Crystals that contain potassium: calculated density, transverse speed of sound and longitudinal speed of sound

Calculations were carried out with UPET at the PET-MAD-S 1.6 level for 19 crystals that contain potassium. The density, transverse speed of sound and longitudinal speed of sound obtained are listed below.

| crystal | density (g/cm³) | transverse speed of sound (km/s) | longitudinal speed of sound (km/s) |
|---|---|---|---|
| K4AgAuSb2 (C2/m) | 4.3 | 1.237 | 2.427 |
| CsKSnCl6 (F-43m) | 3.1 | 1.496 | 2.661 |
| CsKTeCl6 (F-43m) | 3.1 | 1.512 | 2.687 |
| CsKCl2 (Cmcm) | 2.8 | 1.615 | 3.003 |
| KNa3Au8 (P3m1) | 11.1 | 1.509 | 3.066 |
| RbKTiCl6 (F-43m) | 2.6 | 1.715 | 3.103 |
| K4Se3S3 (P1) | 2.7 | 1.786 | 3.225 |
| KSn2AsBr2 (P-6m2) | 4.6 | 1.834 | 3.345 |
| KTiTlF6 (P3m1) | 4.9 | 1.738 | 3.352 |
| K2SnPbH6 (P4/mmm) | 3.9 | 1.888 | 3.358 |
| KSr2AsBr2 (P-6m2) | 3.7 | 1.988 | 3.532 |
| K5PS4Cl2 (Amm2) | 1.9 | 1.826 | 3.555 |
| K3AuSi4 (Pmmn) | 3.0 | 1.945 | 3.611 |
| K5Br2Cl3 (C2/m) | 2.3 | 2.128 | 3.652 |
| RbKZrF6 (P-3m1) | 3.7 | 2.093 | 3.720 |
| KNa3Ga6 (I4mm) | 3.6 | 2.029 | 3.747 |
| K4SbP2 (Cmcm) | 2.4 | 2.199 | 3.846 |
| RbKAlAgF6 (F-43m) | 4.2 | 2.149 | 4.450 |
| K2MgZnF6 (Fm-3m) | 3.6 | 3.538 | 6.264 |

The extremes of the transverse speed of sound are given by K2MgZnF6 with 3.538 km/s at the upper end and by K4AgAuSb2 with 1.237 km/s at the lower end. Crystals with a higher longitudinal speed of sound tend to have a higher transverse speed of sound as well.

K5PS4Cl2 goes against this: its longitudinal speed of sound is higher than that of K2SnPbH6 (3.555 km/s against 3.358 km/s), yet its transverse speed of sound is lower (1.826 km/s against 1.888 km/s). A mean transverse speed of sound of 2.380 km/s is obtained for the 4 crystals that contain fluorine, compared with 1.780 km/s for the rest.